### Calculated bulk modulus and shear modulus of crystals that contain gallium

The table below lists the bulk modulus and shear modulus of 12 crystals that contain gallium, and every value in it was calculated with PBEsol in VASP 6.6.1.

```
crystal	structure	bulk modulus (GPa)	shear modulus (GPa)
Sc2AlGaN4	P4/mmm	217.4	159.01
Li4Al3GaC4	P-43m	132.5	134.89
ScAl6GaN8	F-43m	190.1	95.34
ScAlGaBiO6	R3	160.7	77.96
AlGaPN	Pmn2_1	114.2	56.58
AlGa2In2P5	Cm	76.8	41.67
Ga2In3P5	I-4m2	72.8	38.33
LiGa2Pt	Heusler	118.9	37.11
Al2Ga2Sb3As	P-4m2	55.9	31.50
Al2GaInSb2As2	Pmm2	57.3	30.55
AlGa2InSb4	Amm2	49.0	26.51
Ga2HgSe4	I-4	36.5	20.26
```

Of all the crystals listed, Sc2AlGaN4 has the highest bulk modulus (217.4 GPa) and Ga2HgSe4 the lowest (36.5 GPa). The shear modulus and the bulk modulus generally go up together here: where the shear modulus is higher, the bulk modulus is usually higher too. We should not expect the rule to hold for every pair. For AlGa2In2P5 and LiGa2Pt, the shear modulus values are 41.67 GPa and 37.11 GPa, so AlGa2In2P5 has the higher one, but the bulk modulus values are 76.8 GPa and 118.9 GPa, and the bulk modulus of AlGa2In2P5 is lower.